Computed values of electron affinity and band gap for films with (11-20) faces

The table below lists the electron affinity and band gap of 9 films with (11-20) faces. All values were calculated with PBE using CP2K.

```json
[
  {"crystal": "KLuF4(11-20)", "crystal structure": "R-3m", "film": "5.9 Å", "electron affinity (eV)": 2.046, "band gap (eV)": 5.828},
  {"crystal": "RbTlSnF6(11-20)", "crystal structure": "P3m1", "film": "6.2 Å", "electron affinity (eV)": 2.039, "band gap (eV)": 4.828},
  {"crystal": "BaHgO2(11-20)", "crystal structure": "R-3m", "film": "4.2 Å", "electron affinity (eV)": 1.929, "band gap (eV)": 2.686},
  {"crystal": "MgZnO2(11-20)", "crystal structure": "P3m1", "film": "4.9 Å", "electron affinity (eV)": 3.488, "band gap (eV)": 2.211},
  {"crystal": "ZnHgS2(11-20)", "crystal structure": "P3m1", "film": "5.9 Å", "electron affinity (eV)": 4.092, "band gap (eV)": 1.831},
  {"crystal": "SiGe(11-20)", "crystal structure": "R3m", "film": "13.9 Å, H-capped", "electron affinity (eV)": 3.660, "band gap (eV)": 0.874},
  {"crystal": "GePb4C3(11-20)", "crystal structure": "P3m1", "film": "3.9 Å", "electron affinity (eV)": 4.148, "band gap (eV)": 0.670},
  {"crystal": "LuY2Ni3Sb3(11-20)", "crystal structure": "P3m1", "film": "4.5 Å", "electron affinity (eV)": 3.092, "band gap (eV)": 0.329},
  {"crystal": "Al2CO(11-20)", "crystal structure": "R3m", "film": "8.1 Å", "electron affinity (eV)": 4.465, "band gap (eV)": 0.149}
]
```

The largest electron affinity in the table is found for Al2CO(11-20) (4.465 eV), and the smallest electron affinity for BaHgO2(11-20) (1.929 eV). A tendency is seen for the band gap to decrease as the electron affinity increases: crystals with a larger electron affinity mostly show a smaller band gap. An exception is provided by ZnHgS2(11-20) and LuY2Ni3Sb3(11-20). The electron affinity is larger for ZnHgS2(11-20), at 4.092 eV compared with 3.092 eV, yet the band gap of ZnHgS2(11-20) is larger, at 1.831 eV compared with 0.329 eV.